Calculated work function, density of states near the Fermi level and surface energy of films that contain tantalum

All entries in the table come from PBE calculations in Quantum ESPRESSO 7.5 and give the work function, density of states near the Fermi level and surface energy of 8 films that contain tantalum.

```
crystal         crystal structure    film  work function (eV)  DOS within 0.2 eV of the Fermi level (states/eV per atom)  surface energy (J/m²)
Ta2NbCo9(0001)              P-3m1  18.9 Å               4.902                                                      1.217                   2.74
TaVH(010)                    Fdd2   9.1 Å               4.405                                                      0.687                   1.88
Ta2AsP(010)                  Imm2   8.5 Å               4.705                                                      0.671                   2.56
Ta2N(10-10)             CdI2 type   8.1 Å               4.015                                                      0.640                   3.01
HfTaC2(10-10)                R-3m   4.6 Å               4.319                                                      0.585                   3.87
TaNbTeC(100)                 Imm2   6.4 Å               3.844                                                      0.522                   0.79
TaNbAl6(010)                 C2/m   9.6 Å               4.358                                                      0.450                   1.99
Ta2NbC3(001)                 Immm  19.0 Å               4.153                                                      0.387                   3.33
```

In most cases, the higher the density of states near the Fermi level, the larger the work function. Ta2N(10-10) runs against this trend: its density of states near the Fermi level is higher than that of TaNbAl6(010) (0.640 states/eV per atom against 0.450 states/eV per atom), yet its work function is smaller (4.015 eV against 4.358 eV). A further departure occurs for TaNbTeC(100) and Ta2NbC3(001): although TaNbTeC(100) has a higher density of states near the Fermi level (0.522 states/eV per atom versus 0.387 states/eV per atom), its work function (3.844 eV) is smaller than that of Ta2NbC3(001) (4.153 eV). TaNbTeC(100) sits at the bottom of the work function range with 3.844 eV, and Ta2NbCo9(0001) at the top with 4.902 eV.